Values of ionisation energy, minimum direct gap and electron affinity across films with (111) faces

For 6 films with (111) faces, the ionisation energy, minimum direct gap and electron affinity were calculated with MS2 using GPAW 26.7.0 and are given below. The structures used here were obtained from an earlier relaxation with PBEsol.

| crystal | film | ionisation energy (eV) | minimum direct gap (eV) | electron affinity (eV) |
|---|---|---|---|---|
| Ge3H(111) | 10 Å, H-capped, H at the surface | 4.734 | 0.8 | 3.914 |
| Ge3Br(111) | 10 Å, H-capped, Br at the surface | 5.666 | 0.6 | 5.041 |
| Na2S(111) | 11 Å, Na at the surface | 4.170 | 2.9 | 1.280 |
| Ge3F(111) | 10 Å, H-capped, F at the surface | 7.265 | 0.6 | 6.677 |
| Na4Ag2S3(111) | 11 Å, Ag at the surface | 5.371 | 1.0 | 4.373 |
| Ge3Cl(111) | 10 Å, H-capped, Cl at the surface | 6.154 | 0.7 | 5.497 |

With 7.265 eV, Ge3F(111) shows the highest ionisation energy. Na2S(111) shows the lowest, with 4.170 eV. The crystals stand in the same order by electron affinity as by ionisation energy, without exception.